**Crystals of space group C2/m that contain nitrogen: volume per atom and minimum direct gap**

For 17 crystals of space group C2/m that contain nitrogen, the volume per atom and minimum direct gap were calculated with PBE, using VASP 6.6.1. The results are given in the following table.

| crystal | volume per atom (Å³) | minimum direct gap (eV) |
|---|---|---|
| Al4GaN5 | 8.69 | 3.61 |
| Sr2SiN2Cl2 | 23.30 | 3.08 |
| AlAuC2N4 | 12.29 | 2.75 |
| TaNO | 13.75 | 2.45 |
| YAl3N4 | 10.45 | 2.20 |
| MgGeC2N4 | 12.42 | 1.55 |
| YSc2In2N5 | 12.79 | 1.51 |
| SiGe4SnN8 | 10.51 | 1.21 |
| Na2TaNbN4 | 12.13 | 1.15 |
| YGa3N4 | 11.44 | 1.07 |
| Sc5Ga2N7 | 11.08 | 1.05 |
| Sr2NbInN4 | 14.49 | 1.01 |
| AlGa4N5 | 9.49 | 0.95 |
| Ga3InN4 | 10.93 | 0.90 |
| HfSiGe4N8 | 10.57 | 0.89 |
| Y6ScGaN8 | 13.77 | 0.68 |
| SiGe4PbN8 | 10.87 | 0.43 |

The largest volume per atom in the table was found for Sr2SiN2Cl2 (23.30 Å³), the smallest for Al4GaN5 (8.69 Å³). No clear relation between the volume per atom and the minimum direct gap was evident in this table.